### Volumes per atom of selected crystals of space group C2/m

The volumes per atom of 18 crystals of space group C2/m were determined by PBE calculations in the unnamed code and are presented below. Unlike the other columns, the mean atomic mass is determined by the formula alone and not by the calculations.

| crystal | mean atomic mass (u) | volume per atom (Å³) |
|---|---|---|
| V6O13 | 27.03 | 11.6 |
| Si | 28.09 | 21.3 |
| Na6ZnAl2 | 28.59 | 28.1 |
| YSc7N8 | 32.23 | 11.9 |
| Mg4Zn2CdO7 | 32.31 | 10.4 |
| Al5GaP6 | 32.54 | 16.4 |
| TiNb2Al8 | 40.87 | 16.2 |
| BaSr2Ca15 | 50.76 | 44.5 |
| Al5GaAs6 | 54.51 | 18.8 |
| SiGe3 | 61.49 | 22.9 |
| Al3CoNiPt | 65.61 | 12.9 |
| Nb3Co8 | 68.20 | 12.5 |
| In2Ag3BiO6 | 71.52 | 16.4 |
| Hf2TiWC4 | 79.59 | 11.3 |
| AlGaW2B2 | 81.00 | 11.8 |
| Ge2Sn | 87.99 | 27.9 |
| Ag3AuSn4 | 124.43 | 23.9 |
| BiAs | 141.95 | 29.4 |

The volume per atom ranges from 10.4 Å³ for Mg4Zn2CdO7 to 44.5 Å³ for BaSr2Ca15. The mean atomic mass and the volume per atom do not appear to be correlated in any systematic way for these crystals. The 3 crystals that contain oxygen have a mean volume per atom of 12.8 Å³, compared with 20.7 Å³ for the remaining entries.